The table below lists the density of states near the Fermi level, volume per atom and basal-plane Drude plasma energy of 10 crystals that contain boron. All values were calculated with PBEsol in VASP.

| crystal | DOS within 0.2 eV of the Fermi level (states/eV per atom) | volume per atom (Å³) | basal-plane Drude plasma energy (eV) |
|---|---|---|---|
| VB2 (R-3m) | 0.198 | 8.19 | 1.705 |
| LuB2 (P6/mmm) | 0.289 | 10.91 | 6.017 |
| WB2 (R-3m) | 0.295 | 9.07 | 6.068 |
| Ag2BC2 (I4/mmm) | 0.345 | 12.17 | 5.723 |
| LuNi2GeB2 (I4/mmm) | 0.355 | 12.57 | 4.702 |
| Sc2BC2 (I4/mmm) | 0.367 | 11.57 | 3.104 |
| LaIr3B2 (P6/mmm) | 0.386 | 13.67 | 3.502 |
| LaCo2B2 (I4/mmm) | 0.432 | 12.81 | 3.594 |
| MoB2 (P6/mmm) | 0.487 | 8.64 | 7.971 |
| Nb2B (CdI2 type) | 0.665 | 14.34 | 5.155 |

For the crystals listed, volume per atom and basal-plane Drude plasma energy appear to be unrelated.